**Computed formation energy, band gap and mean nearest-neighbour distance for crystals of space group Fd-3m**

Calculated values of formation energy, band gap and mean nearest-neighbour distance are given below for 8 crystals of space group Fd-3m. All calculations were performed with rev-vdW-DF2 in VASP.

```
crystal	formation energy (eV/atom)	band gap (eV)	mean nearest-neighbour distance (Å)
MoO2	-1.75	0.000	2.048
P2O3	-1.64	4.101	1.671
Sb2O3	-1.47	2.918	2.016
Bi2O3	-1.31	2.370	2.143
MnS2	-0.69	0.000	2.322
CrS2	-0.66	0.000	2.339
SnS2	-0.53	0.991	2.591
CrSe2	-0.41	0.000	2.481
```

In general, the mean nearest-neighbour distance is larger where the formation energy is higher. An exception is seen for P2O3 and MoO2: P2O3 has the higher formation energy of the two (-1.64 eV/atom against -1.75 eV/atom), yet its mean nearest-neighbour distance is smaller (1.671 Å against 2.048 Å). SnS2 shows the largest mean nearest-neighbour distance of the table and P2O3 the smallest.